For 7 crystals of space group R-3m, MACE-MPA-0+D3(BJ) calculations in MACE 0.3.16 yield the density and volume per atom shown in the table. Unlike the other columns, the mean atomic mass follows from the formula rather than from the calculations.

```
crystal   density (g/cm³)  mean atomic mass (u)  volume per atom (Å³)
Si5GeN8               4.5                 23.22                  8.57
AlCuO2                5.1                 30.63                 10.07
GaCuO2                6.1                 41.32                 11.18
NiI2                  6.1                104.16                 28.16
InCuO2                6.2                 52.59                 14.04
CuRhO2                6.9                 49.61                 11.90
MnBi2Te4              7.6                140.47                 30.52
```

Ranked by mean atomic mass or by volume per atom, the crystals line up identically.